Calculated change in volume per atom and distance to the site's neighbours of nitrogen-doped crystals

This table covers 9 nitrogen-doped crystals. For each, it gives the change in volume per atom and distance to the site's neighbours, calculated with PET-OMat-S in UPET.

| crystal | crystal structure | defect | change in volume (%) | mean distance to neighbours (Å) |
|---|---|---|---|---|
| SrTiO3 | P4/mmm | N-doped, +1.5% biaxial strain in the (001) plane, cell of 30 atoms | 0.759 | 1.91 |
| Y3ScO6 | P3m1 | N-doped, cell of 30 atoms | 0.745 | 2.25 |
| Li2PdO2 | Immm | N-doped, cell of 45 atoms | 0.411 | 2.04 |
| TiO2 | I4_1/amd | N-doped, cell of 30 atoms | 0.397 | 1.92 |
| Si4Ge2SnC3 | P3m1 | N-doped, cell of 30 atoms | 0.154 | 1.84 |
| TiSiC2 | Cm | N-doped, cell of 40 atoms | -0.604 | 1.95 |
| SnS2 | Fd-3m | N-doped, cell of 24 atoms | -1.916 | 2.17 |
| Li4SeS | R-3m | N-doped, cell of 24 atoms | -4.552 | 2.25 |
| V2O5 | Pnma | N-doped, cell of 28 atoms | -6.225 | 1.65 |

Change in volume per atom and distance to the site's neighbours vary without a clear pattern across the table.